# Shear modulus and bulk modulus of crystals of four elements

Below are shear modulus and bulk modulus of 9 crystals of four elements. None of the values is measured. They were computed in UPET 0.3.1 with PET-MAD-S 1.6. Mean atomic mass is derived from the formula. It is not an output of the calculations.

```json
[
  {"crystal": "CsKSnCl6 (F-43m)", "mean atomic mass (u)": 55.94, "shear modulus (GPa)": 6.95, "bulk modulus (GPa)": 12.7},
  {"crystal": "CsKPdF6 (F-43m)", "mean atomic mass (u)": 43.60, "shear modulus (GPa)": 5.79, "bulk modulus (GPa)": 19.9},
  {"crystal": "Li2GeSe2S (Cc)", "mean atomic mass (u)": 46.09, "shear modulus (GPa)": 14.54, "bulk modulus (GPa)": 32.4},
  {"crystal": "Mg2Zn3BeTe6 (P3m1)", "mean atomic mass (u)": 84.95, "shear modulus (GPa)": 20.25, "bulk modulus (GPa)": 42.9},
  {"crystal": "Y2MgGeSb (Pmc2_1)", "mean atomic mass (u)": 79.30, "shear modulus (GPa)": 22.40, "bulk modulus (GPa)": 47.0},
  {"crystal": "MgZn3Hg2Se6 (Cm)", "mean atomic mass (u)": 91.29, "shear modulus (GPa)": 20.98, "bulk modulus (GPa)": 52.9},
  {"crystal": "Zr3HfC2N2 (Cm)", "mean atomic mass (u)": 63.02, "shear modulus (GPa)": 159.54, "bulk modulus (GPa)": 221.8},
  {"crystal": "TaNbVC3 (Imm2)", "mean atomic mass (u)": 60.14, "shear modulus (GPa)": 156.20, "bulk modulus (GPa)": 234.8},
  {"crystal": "HfTaMoC3 (C2/m)", "mean atomic mass (u)": 81.90, "shear modulus (GPa)": 138.03, "bulk modulus (GPa)": 276.5}
]
```

No crystal here exceeds HfTaMoC3 in bulk modulus, at 276.5 GPa. None falls below CsKSnCl6, at 12.7 GPa. The trend is positive. A higher shear modulus usually comes with a higher bulk modulus.

The trend fails for Zr3HfC2N2 and HfTaMoC3. By shear modulus, Zr3HfC2N2 is ahead: 159.54 GPa against 138.03 GPa. By bulk modulus, the result is lower for Zr3HfC2N2: 221.8 GPa against 276.5 GPa. A mean bulk modulus of 244.4 GPa holds for the 3 crystals that contain carbon. The remaining ones average 34.6 GPa.